This data set holds 6 crystals of three elements with their formation energy, density, effective electron mass and mean nearest-neighbour distance, all calculated with PBE using VASP 6.6.1.

```
crystal           formation energy (eV/atom)  density (g/cm³)  electron mass (mₑ)  mean nearest-neighbour distance (Å)
Ag3BrCl2 (P-6m2)                     -0.3969             5.63                0.23                               2.8308
ScIn2N3 (P-3m1)                      -0.4157             6.99                0.14                               2.3097
K4SeS4 (P-43m)                       -0.6801             2.13                1.47                               2.7682
K2SeO (P-6m2)                        -0.8803             2.62                1.71                               2.5530
K3NbO8 (I-42m)                       -1.4379             2.93                2.48                               1.8592
Mg4Zn3O7 (R-3m)                      -2.1122             4.88                0.28                               2.1378
```

In most pairs of crystals, the one with the larger mean nearest-neighbour distance also had the higher formation energy. K4SeS4 and ScIn2N3 did not fit this. The mean nearest-neighbour distance of K4SeS4 was larger (2.7682 Å against 2.3097 Å), but its formation energy, -0.6801 eV/atom, was lower than the -0.4157 eV/atom of ScIn2N3. At the two ends of the range of formation energy stood Ag3BrCl2 with -0.3969 eV/atom and Mg4Zn3O7 with -2.1122 eV/atom.